**A look at density of states near the Fermi level and Fermi velocity in crystals of space group P4mm**

Here 9 crystals of space group P4mm are set side by side by their density of states near the Fermi level and Fermi velocity. Every value was computed with revPBE using GPAW. The geometry of each crystal came from an earlier relaxation with PBE, a method other than the one used for the values here.

| crystal | DOS within 0.2 eV of the Fermi level (states/eV per atom) | mean Fermi velocity (×10⁵ m/s) |
|---|---|---|
| FeCo2Pd | 0.844 | 3.40 |
| InCuO2 | 0.367 | 4.90 |
| AlCdCoRu | 1.004 | 2.89 |
| AlCoRuSn | 0.339 | 4.54 |
| FeCo2Ni | 0.834 | 3.35 |
| AlInCoRu | 0.730 | 2.97 |
| MnCo2Pd | 0.695 | 3.14 |
| AlCoRuGe | 0.349 | 4.28 |
| AlGaCoRu | 0.596 | 3.58 |

There is a general trend linking the two properties. Crystals whose density of states near the Fermi level is higher mostly have a Fermi velocity that is lower. The trend does not always hold. FeCo2Pd has a higher density of states near the Fermi level than AlInCoRu (0.844 states/eV per atom against 0.730 states/eV per atom), yet its Fermi velocity is higher: 3.40 ×10⁵ m/s compared with 2.97 ×10⁵ m/s. AlCoRuSn has the lowest density of states near the Fermi level in the table (0.339 states/eV per atom), and AlCdCoRu the highest (1.004 states/eV per atom).